### Table of crystals of two elements with mean nearest-neighbour distance and minimum direct gap

For 9 crystals of two elements I ran RPBE calculations in VASP. The table gives the resulting mean nearest-neighbour distance and minimum direct gap. The mean atomic mass follows from the formula alone.

```json
[
  {"crystal": "BeO (wurtzite)", "mean nearest-neighbour distance (Å)": 1.670, "mean atomic mass (u)": 12.5, "minimum direct gap (eV)": 7.3},
  {"crystal": "SiC3 (P-4m2)", "mean nearest-neighbour distance (Å)": 1.706, "mean atomic mass (u)": 16.0, "minimum direct gap (eV)": 1.8},
  {"crystal": "Al2O3 (C2/m)", "mean nearest-neighbour distance (Å)": 1.813, "mean atomic mass (u)": 20.4, "minimum direct gap (eV)": 4.7},
  {"crystal": "Al2O3 (R-3)", "mean nearest-neighbour distance (Å)": 1.877, "mean atomic mass (u)": 20.4, "minimum direct gap (eV)": 5.6},
  {"crystal": "SiC (wurtzite)", "mean nearest-neighbour distance (Å)": 1.901, "mean atomic mass (u)": 20.0, "minimum direct gap (eV)": 4.0},
  {"crystal": "SnO2 (rutile)", "mean nearest-neighbour distance (Å)": 2.100, "mean atomic mass (u)": 50.2, "minimum direct gap (eV)": 0.5},
  {"crystal": "RuP2 (Pnnm)", "mean nearest-neighbour distance (Å)": 2.292, "mean atomic mass (u)": 54.3, "minimum direct gap (eV)": 0.9},
  {"crystal": "SiGe (P3m1)", "mean nearest-neighbour distance (Å)": 2.429, "mean atomic mass (u)": 50.4, "minimum direct gap (eV)": 0.2},
  {"crystal": "GeTe (rock salt)", "mean nearest-neighbour distance (Å)": 3.037, "mean atomic mass (u)": 100.1, "minimum direct gap (eV)": 0.5}
]
```

A larger mean nearest-neighbour distance tends to go with a smaller minimum direct gap, though not in every case. Al2O3 (R-3) and SiC3 go against this. Al2O3 (R-3) has the larger mean nearest-neighbour distance (1.877 Å against 1.706 Å), yet its minimum direct gap is larger: 5.6 eV against 1.8 eV. BeO has the largest minimum direct gap in the table, 7.3 eV. SiGe has the smallest, 0.2 eV.